## Crystals of four elements: minimum direct gaps

In the following table I have gathered the minimum direct gaps of 13 crystals of four elements, which were obtained from WC calculations carried out in Elk. All calculations were done on structures that had previously been relaxed with r2SCAN. Unlike the other columns, the mean atomic mass was not calculated but taken from the formula of each crystal.

```
crystal,minimum direct gap (eV),mean atomic mass (u)
CuSiAsS (R3m),0.2,49.7
ZnCd3Te2Se2 (Amm2),0.3,102.0
MgScNO (P4/mmm),0.8,24.8
Cd5PbSe3S3 (P3m1),0.8,91.9
SrPbPBr (Pmm2),1.1,101.4
RbTiCuN2 (P-4m2),1.2,45.0
ZrTiCo2As2 (P-4m2),1.4,67.8
BeCdSeS (Pmm2),1.4,58.1
Sc2AgAsSe2 (I-4m2),1.5,71.8
Cs2LiLaI6 (Fm-3m),3.0,117.3
SrHf2PbO6 (P4/mmm),3.2,74.8
Cs2LiLaCl6 (Fm-3m),4.5,62.4
Cs2LiYCl6 (Fm-3m),4.8,57.4
```

The two ends of the range of minimum direct gap are Cs2LiYCl6, with the largest minimum direct gap of 4.8 eV, and CuSiAsS, with the smallest minimum direct gap of 0.2 eV. For these crystals, the mean atomic mass and the minimum direct gap vary without any clear connection to each other. Among the 3 crystals that contain lithium, the minimum direct gap averages 4.1 eV, whereas the other crystals average 1.2 eV. This type of calculation does not reveal whether each of these crystals can be made, and some of them have only been proposed on paper.